# Calculated band gaps of crystals that contain strontium

The table lists the band gaps of 8 crystals that contain strontium, calculated with PBE in GPAW 26.7.0. The geometries used here had been relaxed with PBEsol. The mean atomic mass is derived from the formula of each crystal and is not a calculated quantity.

```
crystal     structure  band gap (eV)  mean atomic mass (u)
Sr2SO            R-3m          2.416                    56
SrScSi2Sn2       Amm2          0.000                    71
Sr3GeO          Pm-3m          0.000                    70
Sr2Cu2SiGe       Pmm2          0.000                    67
SrLiIn3P4       P-43m          0.486                    63
SrPbO2           Pma2          1.193                    82
Sr4As2O        I4/mmm          1.162                    74
BaSrPt2As2      P-3m1          0.000                   127
```

For the 4 crystals that contain oxygen, the mean band gap is 1.193 eV. For the remaining crystals it is 0.121 eV. In these data, the band gap gives no clear indication of the mean atomic mass.